**Mean nearest-neighbour distance, surface energy and work function of films with (10-10) faces**

The table below gives the mean nearest-neighbour distance, surface energy and work function of 16 films with (10-10) faces. All values were obtained from PBE calculations carried out in GPAW 26.7.0.

<table>
<tr><th>crystal</th><th>crystal structure</th><th>film</th><th>mean nearest-neighbour distance (Å)</th><th>surface energy (J/m²)</th><th>work function (eV)</th></tr>
<tr><td>WSiC2(10-10)</td><td>P6_3mc</td><td>5.4 Å</td><td>1.87</td><td>1.72</td><td>4.667</td></tr>
<tr><td>ZrTi2N3(10-10)</td><td>P-3m1</td><td>8.0 Å</td><td>2.04</td><td>2.52</td><td>4.022</td></tr>
<tr><td>TiTa2C3(10-10)</td><td>P-3m1</td><td>8.2 Å</td><td>2.07</td><td>3.72</td><td>4.342</td></tr>
<tr><td>ZrN(10-10)</td><td>NiAs type</td><td>5.5 Å</td><td>2.20</td><td>1.43</td><td>3.840</td></tr>
<tr><td>Fe2Ni(10-10)</td><td>P-3m1</td><td>7.0 Å</td><td>2.40</td><td>2.08</td><td>4.716</td></tr>
<tr><td>Co2Rh(10-10)</td><td>CdI2 type</td><td>6.8 Å</td><td>2.44</td><td>2.25</td><td>4.609</td></tr>
<tr><td>Al3Cu2(10-10)</td><td>P-3m1</td><td>7.2 Å</td><td>2.49</td><td>1.38</td><td>4.393</td></tr>
<tr><td>AlCu(10-10)</td><td>R-3m</td><td>4.0 Å</td><td>2.51</td><td>1.11</td><td>4.464</td></tr>
<tr><td>CoNiTe4(10-10)</td><td>P-3m1</td><td>13.3 Å</td><td>2.51</td><td>0.52</td><td>4.854</td></tr>
<tr><td>Zn(10-10)</td><td>hcp</td><td>6.8 Å</td><td>2.63</td><td>0.64</td><td>4.296</td></tr>
<tr><td>GaSe(10-10)</td><td>NiAs type</td><td>6.5 Å</td><td>2.69</td><td>0.27</td><td>4.780</td></tr>
<tr><td>GaSn(10-10)</td><td>NiAs type</td><td>7.6 Å</td><td>2.75</td><td>0.40</td><td>4.055</td></tr>
<tr><td>Al(10-10)</td><td>hcp</td><td>9.8 Å</td><td>2.82</td><td>0.82</td><td>4.118</td></tr>
<tr><td>TlSe(10-10)</td><td>P6_3/mmc</td><td>13.5 Å</td><td>2.90</td><td>0.10</td><td>4.858</td></tr>
<tr><td>InTe(10-10)</td><td>NiAs type</td><td>7.5 Å</td><td>3.07</td><td>0.21</td><td>4.617</td></tr>
<tr><td>K(10-10)</td><td>P6_3/mmc</td><td>8.2 Å</td><td>4.61</td><td>0.12</td><td>2.408</td></tr>
</table>

TiTa2C3(10-10) shows the highest surface energy (3.72 J/m²) and TlSe(10-10) the lowest (0.10 J/m²). In general, the surface energy tends to be lower where the mean nearest-neighbour distance is larger. This tendency is not without exceptions. TiTa2C3(10-10) has a larger mean nearest-neighbour distance than WSiC2(10-10) (2.07 Å against 1.87 Å), yet its surface energy is higher (3.72 J/m² against 1.72 J/m²). Co2Rh(10-10) also departs from the trend when compared with ZrN(10-10), as it combines a larger mean nearest-neighbour distance (2.44 Å versus 2.20 Å) with a higher surface energy (2.25 J/m² versus 1.43 J/m²).